**Formation energy and band gap across crystals of space group R32**

This table covers 20 crystals of space group R32. It shows formation energy and band gap. These were computed with r2SCAN, using GPAW 26.7.0. The mean atomic mass is not a calculated result. It follows from the formula.

```
crystal      formation energy (eV/atom)  mean atomic mass (u)  band gap (eV)
Ru5Mo3                           0.1206                    99            0.0
BaZrAl2O6                       -3.1175                    38            3.5
SrAl2B2S7                       -1.0664                    32            2.8
SrTi2B2O7                       -2.8306                    26            0.4
Mo3As2P                         -0.4149                    78            0.0
Ti2TaN3                         -1.4616                    53            0.0
SrHfAl2O6                       -3.2473                    42            4.3
RbZn2BCl2O3                     -2.0441                    38            4.4
SrTiAl2O6                       -3.0412                    29            2.2
SrAl2B2Se7                      -0.7479                    60            2.3
Ba3Al3Si2Ge                     -0.4976                    69            0.0
TaNb2N3                         -1.3417                    68            0.0
HgGeO3                          -1.0705                    64            0.0
HfNb5N6                         -1.4057                    61            0.0
CaZrAl2O6                       -3.3291                    28            4.2
Ta2NbN3                         -1.3330                    83            0.0
CaTiAl2O6                       -3.1134                    24            2.5
Nb3Pt2Mo3                       -0.2949                   120            0.0
Sc2PbB2O7                       -2.7785                    36            4.6
BaTiAl2O6                       -2.8951                    34            1.9
```

Compare mean atomic mass and band gap. In most cases, the crystal with the higher mean atomic mass has the smaller band gap. Compare SrHfAl2O6 with SrTi2B2O7. SrHfAl2O6 has the higher mean atomic mass: 42 u against 26 u. Its band gap is larger, though: 4.3 eV against 0.4 eV.

The band gap falls down the group in CaTiAl2O6 2.5 eV, SrTiAl2O6 2.2 eV, BaTiAl2O6 1.9 eV. There is no step where it rises. The mean atomic mass of SrAl2B2Se7 is 60 u. For HfNb5N6, it is 61 u, nearly the same. But the band gap values are 2.3 eV and 0.0 eV.